Calculations with HSEsol in VASP gave the ionisation energy, electron affinity and minimum direct gap listed here. The table holds 18 films that contain tellurium. Geometry: relaxed with PBE before the calculations shown here.

```
crystal,crystal structure,film,ionisation energy (eV),electron affinity (eV),minimum direct gap (eV)
ZnCdTe2(11-20),P3m1,4.5 Å,6.2,3.04,3.170
NaAuTe(11-20),P6_3/mmc,9.4 Å,5.8,3.06,2.861
Mg4Te3Se(010),Cm,11.3 Å,6.5,3.27,3.195
HgZnTe2(11-20),P3m1,4.5 Å,6.0,3.33,2.717
Cd2TeSe(11-20),P3m1,4.5 Å,6.3,3.38,2.944
Pb2TeSe(11-20),R-3m,4.5 Å,5.3,3.43,1.944
ZnTe(110),zinc blende,6.6 Å,5.9,3.46,2.568
GeSn2Te2Se(11-20),P3m1,4.3 Å,5.2,3.84,1.493
Ge2SnTeSe2(11-20),P3m1,4.1 Å,5.4,3.86,1.695
SnTe(001),rock salt,9.6 Å,4.5,3.90,0.613
BiSb3Te3Se3(010),Cm,8.3 Å,5.4,3.98,1.587
SnPbTeS(11-20),R3m,6.6 Å,4.8,4.02,1.082
GeTe(11-20),R3m,4.2 Å,5.0,4.05,1.216
GeSnSb2Te5(010),Cm,12.4 Å,4.9,4.08,0.786
MgTe(10-10),NiAs type,14.7 Å,6.2,4.27,2.185
In2TeS(100),Pmn2_1,4.3 Å,6.0,4.29,1.921
ZnHg2Te3(010),Imm2,13.8 Å,5.5,4.41,1.127
InTe(100),I4/mcm,8.6 Å,5.5,4.49,1.074
```

The minimum direct gap ranges from 0.613 eV for SnTe(001) to 3.195 eV for Mg4Te3Se(010). Ionisation energy and minimum direct gap tend to go together. Where the ionisation energy is higher, the minimum direct gap is usually larger too. InTe(100) and GeSn2Te2Se(11-20) are one exception. The ionisation energy of InTe(100) is higher (5.5 eV against 5.2 eV). But its minimum direct gap is smaller (1.074 eV against 1.493 eV). For the 5 crystals that contain tin, the mean minimum direct gap comes to 1.134 eV. For all other crystals, it comes to 2.193 eV.